The table holds calculated transverse speed of sound, longitudinal speed of sound and density for 12 crystals of three elements. The method was PET-OMat-S, and the program was UPET 0.3.1.

\begin{tabular}{lrrrr}
\hline
crystal & structure & transverse speed of sound (km/s) & longitudinal speed of sound (km/s) & density (g/cm³) \\
\hline
Ta5MoC6 & C2/m & 3.699 & 6.5 & 13.4 \\
Fe2CoPt & Immm & 2.180 & 4.6 & 11.9 \\
InCo2Ni & I4/mmm & 2.228 & 4.8 & 9.2 \\
Nb2CrMo3 & R-3m & 2.195 & 5.5 & 8.8 \\
NbCrN2 & Imma & 3.555 & 7.3 & 7.2 \\
AlCu2Sn3 & Fmm2 & 1.626 & 3.5 & 7.1 \\
Ni7PtSi8 & Cm & 3.016 & 6.0 & 6.9 \\
MgHg4S5 & I-4m2 & 1.650 & 3.4 & 6.3 \\
Zn4HgS5 & R3m & 2.453 & 4.6 & 4.8 \\
Ga2AsP & Pmn2\_1 & 3.080 & 5.2 & 4.6 \\
NaCoF4 & Cmmm & 2.716 & 5.0 & 3.3 \\
Li3VS4 & P-43m & 1.870 & 3.5 & 1.6 \\
\hline
\end{tabular}

Sort the crystals by transverse speed of sound. The longitudinal speed of sound then mostly grows as well. So a higher transverse speed of sound tends to mean a higher longitudinal speed of sound. The trend has exceptions. One is Zn4HgS5. Its transverse speed of sound is 2.453 km/s, above the 2.195 km/s of Nb2CrMo3. But its longitudinal speed of sound, 4.6 km/s, is lower than the 5.5 km/s of Nb2CrMo3. Ta5MoC6 has the highest transverse speed of sound in the table, 3.699 km/s. The lowest transverse speed of sound belongs to AlCu2Sn3, with 1.626 km/s.